The following table gives calculated values of the formation energy, density and lattice parameter a for 8 crystals of space group Pmmm that contain platinum. All calculations were carried out with LDA in GPAW.

```
crystal     formation energy (eV/atom)  density (g/cm³)  a (Å)
FeNi4PdPt2                       -0.08             13.7   3.56
MnFeNi4Pt2                       -0.12             13.1   3.58
Pt3PbS4                          -0.41              9.5   3.43
Pt3SnS4                          -0.44              8.8   3.41
YScGa10Pt2                       -0.60              8.5   4.25
Al8CuAg6Pt                       -0.18              7.7   2.85
Al8Ni6CuPt                       -0.68              7.2   2.86
K2PtSeS                          -1.00              5.4   3.64
```

The values of the formation energy spanned the range between K2PtSeS, with -1.00 eV/atom, and FeNi4PdPt2, with -0.08 eV/atom. Crystals with a higher formation energy tended to have a higher density as well.

An exception was found in Al8CuAg6Pt and Pt3SnS4. Although the formation energy was higher for Al8CuAg6Pt (-0.18 eV/atom) than for Pt3SnS4 (-0.44 eV/atom), the density of Al8CuAg6Pt was lower: 7.7 g/cm³ against 8.8 g/cm³. The 3 crystals that contain sulfur had a mean formation energy of -0.62 eV/atom, the others one of -0.33 eV/atom.